Listed here are 7 crystals that contain selenium with their effective hole mass, minimum direct gap and effective electron mass, calculated at the MGGAC level using VASP. The geometry of each crystal comes from a prior relaxation with r2SCAN.

| crystal | structure | hole mass (mₑ) | minimum direct gap (eV) | electron mass (mₑ) |
|---|---|---|---|---|
| Cd5Se4S | R3m | 0.39 | 1.8 | 0.2 |
| BeCd2Se3 | P3m1 | 0.46 | 2.1 | 0.2 |
| BeCd4Se5 | I-4 | 0.39 | 2.2 | 0.2 |
| Al2Au2SeS3 | C2 | 0.78 | 3.0 | 0.5 |
| Zn4BeSe5 | I-4 | 0.38 | 3.2 | 0.2 |
| Mg4BeSe5 | I-4 | 0.61 | 4.4 | 0.4 |
| Na2Al2SeS3 | C2 | 1.86 | 4.9 | 0.4 |

The table shows a general trend of larger effective electron masses in crystals with larger effective hole masses. Na2Al2SeS3 does not fit this tendency: its effective hole mass is larger than that of Al2Au2SeS3 (1.86 mₑ against 0.78 mₑ), yet its effective electron mass is smaller (0.4 mₑ against 0.5 mₑ). Of the crystals in the table, 3 contain sulfur. Their mean effective hole mass is 1.01 mₑ, compared with 0.46 mₑ for the remaining ones.